For 12 crystals of three elements, the formation energy, net spin moment per atom and mean nearest-neighbour distance were calculated with PBE using the unnamed plane-wave code, and the values are given below.

| crystal | structure | formation energy (eV/atom) | net moment per atom (μB) | mean nearest-neighbour distance (Å) |
|---|---|---|---|---|
| Fe3Ni2Pt | C2/m | -0.0564 | 1.6 | 2.564 |
| Mn2AuPd | Pmmm | -0.1809 | 0.0 | 2.723 |
| Pr3AlC | Pm-3m | -0.2868 | 1.2 | 2.699 |
| Fe7NiB4 | Amm2 | -0.2967 | 1.1 | 2.119 |
| CrCoSi2 | P2_1 | -0.4051 | 0.2 | 2.305 |
| CoPtSi | P3m1 | -0.4378 | 0.2 | 2.337 |
| MnCoO3 | R3c | -1.3286 | 0.8 | 1.932 |
| Mn2GeO4 | spinel | -1.4376 | 1.4 | 1.925 |
| TaRuO4 | Cmmm | -1.8829 | 0.2 | 2.008 |
| NbMo3O8 | P2/m | -1.9311 | 0.6 | 2.018 |
| VWO4 | P-42_1m | -2.1569 | 0.1 | 1.932 |
| Ti11VO24 | Pmm2 | -2.9327 | 0.0 | 1.868 |

The highest formation energy in the table is found for Fe3Ni2Pt (-0.0564 eV/atom), the lowest for Ti11VO24 (-2.9327 eV/atom). A tendency is seen for the formation energy to rise with the mean nearest-neighbour distance: a larger mean nearest-neighbour distance mostly goes with a higher formation energy. One exception is given by NbMo3O8, whose mean nearest-neighbour distance (2.018 Å) is larger than that of MnCoO3 (1.932 Å) while its formation energy (-1.9311 eV/atom) is lower than that of MnCoO3 (-1.3286 eV/atom). For the 6 entries that contain oxygen, the mean formation energy comes to -1.9450 eV/atom. The other entries give a mean of -0.2773 eV/atom.